### Calculated densities of states near the Fermi level of crystals of space group Pmn2_1 that contain germanium

The densities of states near the Fermi level given here for 13 crystals of space group Pmn2_1 that contain germanium are results of LDA calculations run in GPAW. The structures were not relaxed with the method used here but with PBE. The mean atomic mass follows from the chemical formula alone.

```
crystal	DOS within 0.2 eV of the Fermi level (states/eV per atom)	mean atomic mass (u)
TiTaSiGe	0.64	82.4
HfTaSiGe	0.53	115.0
TiPtSiGe	0.41	85.9
ZnAuGe2	0.41	101.9
HfPtGe2	0.39	129.7
NiPdGe2	0.28	77.6
PdPtGe2	0.28	111.7
PdPtSiGe	0.27	100.6
Pd2SiGe	0.27	78.4
Pt2SiGe	0.25	122.7
NiIrGe2	0.20	99.0
SiGe2Pb	0.12	95.1
Si2GeC	0.11	35.2
```

Within this table, the mean atomic mass cannot be read from the density of states near the Fermi level. Of all entries, TiTaSiGe has the highest density of states near the Fermi level (0.64 states/eV per atom) and Si2GeC the lowest density of states near the Fermi level (0.11 states/eV per atom).